The following table gives the density of states near the Fermi level and work function of 7 films that contain ruthenium. Every value in it was calculated with PBEsol in SIESTA.

```
crystal        crystal structure                     film  DOS within 0.2 eV of the Fermi level (states/eV per atom)  work function (eV)
TiAl2Ru2(001)                  –  14 Å, Ti at the surface                                                       0.65                2.97
Ta2CoRu(110)              P4/mmm                    4.3 Å                                                       0.84                4.05
RuO2(001)                 rutile                    7.8 Å                                                       0.49                4.20
Al2Ru2Ge(001)                  –  14 Å, Ge at the surface                                                       0.26                4.36
AlRu(110)              CsCl type                   10.5 Å                                                       0.96                4.66
RhRu2(111)                     –  13 Å, Rh at the surface                                                       1.16                4.94
Co3Ru(0001)             P6_3/mmc                    8.0 Å                                                       1.82                5.05
```

Where the density of states near the Fermi level is higher, the work function is mostly larger as well. Not every pair fits. For TiAl2Ru2(001) and Al2Ru2Ge(001) the density of states near the Fermi level is 0.65 states/eV per atom and 0.26 states/eV per atom, the work function 2.97 eV and 4.36 eV, so TiAl2Ru2(001) has the smaller work function in spite of its higher density of states near the Fermi level. If I average the density of states near the Fermi level over the 3 crystals that contain aluminium, I get 0.62 states/eV per atom. For the rest the mean is 1.08 states/eV per atom. I find the highest density of states near the Fermi level for Co3Ru(0001), at 1.82 states/eV per atom, and the lowest for Al2Ru2Ge(001), at 0.26 states/eV per atom.